This table lists the volume per atom and elastic constant C12 of 11 crystals that contain silicon. The values were calculated with PBE in CP2K.

\begin{tabular}{lrrr}
\hline
crystal & structure & volume per atom (Å³) & C12 (GPa) \\
\hline
TiSiGe2 & P-4m2 & 23.895 & 40.78 \\
SiGe & P6\_3mc & 22.041 & 39.10 \\
Si2Ge & I-4m2 & 21.495 & 23.41 \\
Mg2Si & antifluorite & 21.444 & 22.63 \\
YPd2Si2 & I4/mmm & 17.273 & 69.63 \\
Si3C & P-4m2 & 14.866 & 72.62 \\
SiSnC2 & P6\_3mc & 13.412 & 83.91 \\
HfSiC2 & P-4m2 & 13.063 & 61.27 \\
CoSi & P2\_13 & 10.848 & 140.47 \\
ZnSiN2 & R3m & 10.845 & 106.78 \\
SiGe5N8 & F-43m & 10.075 & 140.27 \\
\hline
\end{tabular}

Crystals with a higher elastic constant C12 tend to have a smaller volume per atom. This is a general trend and not a strict rule. The trend does not hold for TiSiGe2 and Mg2Si. TiSiGe2 has an elastic constant C12 of 40.78 GPa, while Mg2Si has 22.63 GPa. However, TiSiGe2 has a volume per atom of 23.895 Å³, which is larger than the 21.444 Å³ of Mg2Si. Si3C and HfSiC2 are another exception. Si3C has the higher elastic constant C12, with 72.62 GPa against 61.27 GPa. Still, its volume per atom of 14.866 Å³ is larger than the 13.063 Å³ of HfSiC2. CoSi has an elastic constant C12 of 140.47 GPa. This is the highest elastic constant C12 in the table. Mg2Si has the lowest elastic constant C12, at 22.63 GPa.